Listed below are 10 crystals that contain arsenic with their band gap and density, as obtained from vdW-DF3-opt2 calculations in Quantum ESPRESSO 7.5.

\begin{tabular}{lrrr}
\hline
crystal & structure & band gap (eV) & density (g/cm³) \\
\hline
In2CdSiAs4 & I-42m & 0.000 & 5.23 \\
Ga2In4As3N3 & P3m1 & 0.000 & 5.96 \\
B4As3N & P-43m & 0.179 & 5.03 \\
B4AsN3 & P-43m & 0.613 & 4.27 \\
In2CuAsTe2 & I-4m2 & 0.000 & 5.75 \\
NbAs & I4\_1md & 0.000 & 8.00 \\
MgSiAs2 & I-42d & 1.211 & 3.53 \\
Ga2In4Sb3As3 & P3m1 & 0.000 & 5.44 \\
B2AsN & P-4m2 & 0.000 & 4.77 \\
Mg2SiGeAs4 & I-4 & 0.919 & 3.81 \\
\hline
\end{tabular}

- Where the band gap is larger, the density is mostly lower.
- Against the trend, B4As3N, although its band gap (0.179 eV) is larger than that of B2AsN (0.000 eV), has a density of 5.03 g/cm³, which is higher than the 4.77 g/cm³ of B2AsN.
- Splitting the table into the 3 crystals that contain silicon and the rest gives a mean density of 4.19 g/cm³ for the first group and 5.60 g/cm³ for the second.